This page collects the density and minimum direct gap of 7 crystals that contain potassium, as calculated with r2SCAN in GPAW. The mean atomic mass is not a calculated result. It follows directly from the chemical formula.

| crystal | structure | density (g/cm³) | mean atomic mass (u) | minimum direct gap (eV) |
|---|---|---|---|---|
| K2MgCl4 | I4/mmm | 2.1 | 34.9 | 5.961 |
| K3BiCl6 | Fm-3m | 2.5 | 53.9 | 4.444 |
| KScTeS | Pmm2 | 2.7 | 60.9 | 1.875 |
| K2NaYF6 | Fm-3m | 3.0 | 30.4 | 7.318 |
| K2PtCl4 | P4/mmm | 3.4 | 59.3 | 2.163 |
| KSrI3 | P4/mbm | 3.5 | 101.5 | 4.097 |
| K6SbPTe8 | Amm2 | 3.8 | 88.0 | 0.576 |

The mean atomic mass and the minimum direct gap run roughly against each other in this table, in that a higher mean atomic mass usually comes with a smaller minimum direct gap. One exception is KSrI3 against KScTeS: KSrI3 has the higher mean atomic mass (101.5 u against 60.9 u), yet its minimum direct gap is larger, at 4.097 eV compared with 1.875 eV. In this set, K6SbPTe8 has the smallest minimum direct gap, at 0.576 eV, and K2NaYF6 the largest minimum direct gap, at 7.318 eV.